# Crystals of space group F-43m and their calculated maximum zone-centre phonon frequency without LO shift, volume per atom and band gap

All maximum zone-centre phonon frequency without LO shift, volume per atom and band gap values for the 9 crystals of space group F-43m below were calculated in VASP 6.6.1 at the PBE level.

| crystal | max. phonon at Γ, no LO shift (cm⁻¹) | volume per atom (Å³) | band gap (eV) |
|---|---|---|---|
| Ti5SiN8 | 827 | 10.532 | 0.421 |
| VMnAlCo | 367 | 11.777 | 0.000 |
| CeCdNi4 | 283 | 14.835 | 0.000 |
| CsRbSiF6 | 687 | 19.356 | 6.883 |
| MgTiTlAg | 211 | 19.646 | 0.000 |
| AlCd2Ag | 137 | 20.217 | 0.000 |
| MgHfTlAg | 196 | 20.917 | 0.000 |
| Na2CdSi | 201 | 21.157 | 0.000 |
| MgZrTlAg | 195 | 21.187 | 0.000 |

Of all the crystals in the table, Ti5SiN8 shows the highest maximum zone-centre phonon frequency without LO shift (827 cm⁻¹) and AlCd2Ag the lowest (137 cm⁻¹). There is a general tendency for the volume per atom to be smaller in crystals whose maximum zone-centre phonon frequency without LO shift is higher. This is not without exceptions. Na2CdSi, whose maximum zone-centre phonon frequency without LO shift of 201 cm⁻¹ is higher than that of AlCd2Ag (137 cm⁻¹), has a volume per atom of 21.157 Å³, which is larger than the 20.217 Å³ of AlCd2Ag. The series MgTiTlAg 211 cm⁻¹, MgZrTlAg 195 cm⁻¹, MgHfTlAg 196 cm⁻¹ shows no steady trend in the maximum zone-centre phonon frequency without LO shift down the group.